**Crystals of space group C2/m that contain selenium: volumes per atom**

Calculations with PBE in VASP 6.6.1 gave the volumes per atom of 6 crystals of space group C2/m that contain selenium. The table shows the results. Unlike the other columns, the mean atomic mass is not computed. It is fixed by the formula.

```
crystal   mean atomic mass (u)  volume per atom (Å³)
Bi2Se3                     131                 31.29
PrYSe3                      93                 37.08
Nb2PdSe4                    87                 20.24
Ti3Se                       56                 25.28
Si4Se3                      50                 19.67
Mg5Se2                      40                 24.15
```

The volume per atom ranges from 19.67 Å³ for Si4Se3 to 37.08 Å³ for PrYSe3. There is a trend between the mean atomic mass and the volume per atom. Crystals with a higher mean atomic mass mostly show a larger volume per atom. Bi2Se3 and PrYSe3 break the pattern. The mean atomic mass is 131 u for Bi2Se3 and 93 u for PrYSe3. The volume per atom is 31.29 Å³ for Bi2Se3 and 37.08 Å³ for PrYSe3, so that of Bi2Se3 is smaller.

The volumes given by PBE are usually a little too large, and the densities a little too low.